## Lattice parameter c and refractive index in a set of crystals of space group Pnnm

The table below gives the lattice parameter c and refractive index of 7 crystals of space group Pnnm, calculated with PBEsol in Quantum ESPRESSO.

```
crystal,c (Å),long-wavelength refractive index
MgCl2,3.6903,1.77
CaCl2,4.1299,1.69
CaI2,4.5498,2.00
SrCl2,4.4361,1.63
InS,3.9465,3.24
CdCl2,3.8782,1.98
CaBr2,4.2914,1.82
```

At 3.24, the refractive index of InS exceeds that of every other entry, and at 1.63, the refractive index of SrCl2 is below all the rest. Within this set, knowing the refractive index of a crystal says little about its lattice parameter c. Along the series CaCl2 1.69, CaBr2 1.82, CaI2 2.00, in which a single element is replaced by the one below it in the same group, the refractive index rises at every step.